Listed below are the elastic constant C13, elastic constant C33 and density of 15 crystals of space group R-3m, as calculated with SevenNet-l3i5 using SevenNet 0.13.0. The mean atomic mass is not a calculated quantity. It follows directly from the chemical formula.

```
crystal,C13 (GPa),C33 (GPa),density (g/cm³),mean atomic mass (u)
Ta4VC5,235.0,465.3,12.781,83
Co3Ru4,117.7,460.1,10.847,83
GaAgO2,80.8,389.1,6.931,52
Mg5Zn2O7,81.1,283.3,4.408,26
Hf2Ti6C5,101.2,275.3,6.845,54
Ni3Cu3Sn2,94.8,230.8,9.156,76
Zr5Al2C3,81.0,198.3,5.437,55
TiCu,84.0,145.9,6.195,56
TiNbGe2,126.2,129.3,6.719,72
ZnPbS2,48.9,116.6,6.533,84
LiBiO2,37.8,101.5,7.480,62
SrSnF4,51.1,95.8,4.648,47
ScAuF4,45.6,87.0,6.351,53
AlAgTe2,35.9,74.0,6.393,98
Li4Zn2SnPb,15.4,65.4,5.759,61
```

With 235.0 GPa, Ta4VC5 has the highest elastic constant C13 of all crystals in the table, whereas the elastic constant C13 of Li4Zn2SnPb is lowest, at 15.4 GPa. Where the elastic constant C33 is higher, the elastic constant C13 is mostly higher too.

One deviation from the trend is found when GaAgO2 is compared with TiNbGe2: with a higher elastic constant C33 (389.1 GPa against 129.3 GPa), GaAgO2 nevertheless has an elastic constant C13 that is lower (80.8 GPa against 126.2 GPa). The mean elastic constant C13 amounts to 139.1 GPa for the 3 crystals that contain carbon and to 68.3 GPa for all other crystals in the table.